The table lists the density of states near the Fermi level and work function of 7 films that contain aluminium, calculated with PBEsol in VASP 6.6.1.

```
crystal,crystal structure,film,DOS within 0.2 eV of the Fermi level (states/eV per atom),work function (eV)
SrAl2(11-20),P6/mmm,13.9 Å,0.75,3.758
Al5Co2NiIr2(110),–,"8 Å, Al at the surface",0.61,4.481
AlPb(100),C2/m,5.3 Å,0.57,3.843
Y2Al3SiSn(010),Cm,10.3 Å,0.48,3.959
Al4NiCu(001),–,"13 Å, Ni at the surface",0.43,4.438
Al2Ni(100),C2/m,6.3 Å,0.42,4.505
AlIr(110),CsCl type,14.8 Å,0.27,5.082
```

SrAl2(11-20) shows the highest density of states near the Fermi level, 0.75 states/eV per atom. At the other end, AlIr(110) has the lowest density of states near the Fermi level, 0.27 states/eV per atom. A higher density of states near the Fermi level generally goes with a smaller work function, although not in every case. A departure from this pattern appears for Al5Co2NiIr2(110) and Y2Al3SiSn(010). The density of states near the Fermi level is higher for Al5Co2NiIr2(110) (0.61 states/eV per atom) than for Y2Al3SiSn(010) (0.48 states/eV per atom), yet the work function is larger for Al5Co2NiIr2(110) (4.481 eV) than for Y2Al3SiSn(010) (3.959 eV).